Listed here are 12 hydrogen interstitials in crystals that contain nitrogen with their defect formation energy and maximum shift of a host atom, calculated with PET-OMAD-S in UPET.

| crystal | crystal structure | defect | defect formation energy (eV) | max. shift of a host atom (Å) |
|---|---|---|---|---|
| Nb2CN | P3m1 | H interstitial, cell of 37 atoms | -0.18 | 0.172 |
| Ga5AsP2N2 | R3m | H interstitial, cell of 41 atoms | -0.15 | 0.708 |
| YSc5N6 | P-3m1 | H interstitial, cell of 37 atoms | 0.60 | 0.133 |
| YSc3InN5 | R3m | H interstitial, cell of 31 atoms | 0.68 | 0.152 |
| NbN | NiAs type | H interstitial, cell of 37 atoms | 1.01 | 0.052 |
| Zr3CN2 | P-3m1 | H interstitial, cell of 25 atoms | 1.03 | 0.097 |
| Zr3HfCN3 | R3m | H interstitial, cell of 33 atoms | 1.07 | 0.104 |
| HfTiCN | P4/mmm | H interstitial, cell of 33 atoms | 1.23 | 0.145 |
| Zr3TiN4 | Pmmm | H interstitial, cell of 33 atoms | 1.28 | 0.128 |
| TiNb2CN2 | P-3m1 | H interstitial, cell of 25 atoms | 1.39 | 0.201 |
| HfN | rock salt | H interstitial, cell of 33 atoms | 1.40 | 0.125 |
| ZrTiN2 | P4/mmm | H interstitial, cell of 33 atoms | 1.50 | 0.180 |

The maximum shift of a host atom shows no clear trend with the defect formation energy. Defect energies are given for neutral defects, with atoms exchanged with the pure elements.